**Formation energies in a set of crystals of four elements**

Listed here are 14 crystals of four elements together with their formation energies. The values come from PBE+D3(BJ) calculations run in GPAW. The column for mean atomic mass needs no calculation, since the formula determines it.

```
crystal,structure,formation energy (eV/atom),mean atomic mass (u)
TaMoSeS3,P-6m2,-0.975,75
Sb3AsTe4Se2,Pm,-0.116,111
VW3Te4S4,P3m1,-0.518,103
AuSbI2Cl2,P3m1,-0.327,107
V2Re2SeS7,Pm,-0.721,65
Nb2W2TeSe7,Cm,-0.645,103
TiMoSe2S2,P3m1,-0.969,61
Re3MoSe4S4,Pm,-0.460,92
TiSn2Se3S3,P3m1,-0.694,69
Bi2Sb2Te5S,C2/m,-0.199,133
VWMo2S8,P-6m2,-1.000,57
MgPbI2O2,Pmm2,-1.249,86
VMoTe2S2,P-6m2,-0.598,78
TiNbW2Se8,P3m1,-0.730,95
```

Among these crystals, Sb3AsTe4Se2 has the highest formation energy (-0.116 eV/atom) and MgPbI2O2 the lowest (-1.249 eV/atom). Crystals with a higher mean atomic mass tend to have a higher formation energy as well.

The trend does not hold for MgPbI2O2 and V2Re2SeS7. Although MgPbI2O2 has a higher mean atomic mass (86 u versus 65 u), its formation energy is lower, at -1.249 eV/atom compared with -0.721 eV/atom. The mean formation energy is -0.214 eV/atom among the 3 crystals that contain antimony and -0.778 eV/atom among those that do not.